Below are the density, maximum zone-centre phonon frequency without LO shift and mean nearest-neighbour distance of 11 crystals that contain selenium. All values come from calculations with PET-MAD-S 1.6 in UPET.

| crystal | density (g/cm³) | max. phonon at Γ, no LO shift (cm⁻¹) | mean nearest-neighbour distance (Å) |
|---|---|---|---|
| MgZn4SeS4 (R3m) | 3.9 | 391.93 | 2.357 |
| Be2Cd2HgSe5 (P3m1) | 5.8 | 547.05 | 2.427 |
| Cu2AgSbSe4 (I-42m) | 5.8 | 208.15 | 2.458 |
| CaZnSeS (R3m) | 3.3 | 301.08 | 2.461 |
| Zn2Cd2TeSe2S (P3m1) | 5.3 | 305.84 | 2.506 |
| MgAl2Se4 (spinel) | 4.2 | 384.37 | 2.549 |
| Mg5Cd5Se8S2 (Cm) | 4.3 | 357.84 | 2.563 |
| Cd3Te2Se (P3m1) | 5.6 | 175.76 | 2.748 |
| Zn6Te5Se (Cmmm) | 6.7 | 148.85 | 2.761 |
| CsSbSe2 (P2/c) | 4.3 | 225.05 | 2.822 |
| Pb2TeSe (R-3m) | 8.0 | 119.75 | 3.154 |

Among these crystals, Be2Cd2HgSe5 has the highest maximum zone-centre phonon frequency without LO shift, at 547.05 cm⁻¹, while Pb2TeSe has the lowest, at 119.75 cm⁻¹. The mean nearest-neighbour distance and the maximum zone-centre phonon frequency without LO shift tend to move in opposite directions: crystals with a larger mean nearest-neighbour distance mostly show a lower maximum zone-centre phonon frequency without LO shift. With a mean nearest-neighbour distance of 2.563 Å, Mg5Cd5Se8S2 exceeds Cu2AgSbSe4 (2.458 Å) in this respect, yet the maximum zone-centre phonon frequency without LO shift of Mg5Cd5Se8S2, 357.84 cm⁻¹, is higher than that of Cu2AgSbSe4, 208.15 cm⁻¹. Nearly equal in mean nearest-neighbour distance, at 2.427 Å and 2.458 Å, Be2Cd2HgSe5 and Cu2AgSbSe4 still differ clearly in maximum zone-centre phonon frequency without LO shift, at 547.05 cm⁻¹ and 208.15 cm⁻¹.